Crystals of space group R3 and their calculated volume per atom and Poisson's ratio

Let's start with the table. It holds the volume per atom and Poisson's ratio of 10 crystals of space group R3, all computed with MACE-MPA-0 in MACE.

| crystal | volume per atom (Å³) | Poisson's ratio |
|---|---|---|
| Pt3RuSi3Ge | 14.4 | 0.4325 |
| ZnCd5Se4S2 | 27.7 | 0.3440 |
| Al2GaInS6 | 19.2 | 0.3421 |
| ZnIn2SnO6 | 12.5 | 0.3303 |
| GdGa3O6 | 11.1 | 0.3300 |
| Pd4Te7Se | 24.5 | 0.3271 |
| Y3InO6 | 14.6 | 0.3207 |
| Al2GaBiO6 | 10.5 | 0.2893 |
| Mg2GeSnO6 | 10.7 | 0.2722 |
| Al3InO6 | 9.7 | 0.2717 |

The Poisson's ratio spans from 0.2717 for Al3InO6 up to 0.4325 for Pt3RuSi3Ge. In general, a larger volume per atom comes with a higher Poisson's ratio in this table, with some exceptions. Not every pair fits. For Pd4Te7Se the volume per atom is 24.5 Å³ and for Pt3RuSi3Ge it is 14.4 Å³, so Pd4Te7Se is ahead there. Its Poisson's ratio, however, is lower: 0.3271 for Pd4Te7Se, 0.4325 for Pt3RuSi3Ge. There is a further exception when you compare Y3InO6 with ZnIn2SnO6. The volume per atom of Y3InO6 is larger (14.6 Å³ versus 12.5 Å³). Its Poisson's ratio is nevertheless lower, 0.3207 against 0.3303 for ZnIn2SnO6. For the 6 crystals that contain oxygen, the Poisson's ratio averages 0.3024, compared with 0.3614 for the remaining ones. Pt3RuSi3Ge (14.4 Å³) and Y3InO6 (14.6 Å³) are close in volume per atom. In Poisson's ratio they are clearly apart, at 0.4325 and 0.3207.